# Results for crystals of two elements: degree of spin polarisation near the Fermi level, maximum atomic spin moment and density of states near the Fermi level

In the table that follows, 6 crystals of two elements are listed together with their degree of spin polarisation near the Fermi level, maximum atomic spin moment and density of states near the Fermi level. These values were not measured but calculated, with PW91 in VASP. The crystal structures had been relaxed beforehand with PBEsol.

| crystal | structure | degree of spin polarisation (%) | max. spin moment of an atom (μB) | DOS within 0.2 eV of the Fermi level (states/eV per atom) |
|---|---|---|---|---|
| Ni2Pd | C2/c | 79 | 0.7 | 1.624 |
| NiPd | R-3m | 76 | 0.8 | 1.587 |
| Fe3Pt | Cu3Au type | 26 | 2.5 | 1.238 |
| CoCu | WC type | 67 | 1.5 | 1.064 |
| CoPd | WC type | 75 | 1.9 | 1.047 |
| CrNi3 | I4/mmm | 34 | 1.2 | 0.969 |

Crystals with a larger maximum atomic spin moment tended to have a lower degree of spin polarisation near the Fermi level. One exception was CoPd: its maximum atomic spin moment was larger than that of CrNi3 (1.9 μB against 1.2 μB), yet its degree of spin polarisation near the Fermi level, 75 %, was higher than the 34 % of CrNi3. The largest maximum atomic spin moment in the table was that of Fe3Pt, 2.5 μB, and the smallest was that of Ni2Pd, 0.7 μB. Crystals that contain nickel, of which there were 3, had a mean maximum atomic spin moment of 0.9 μB, compared with 2.0 μB for all others.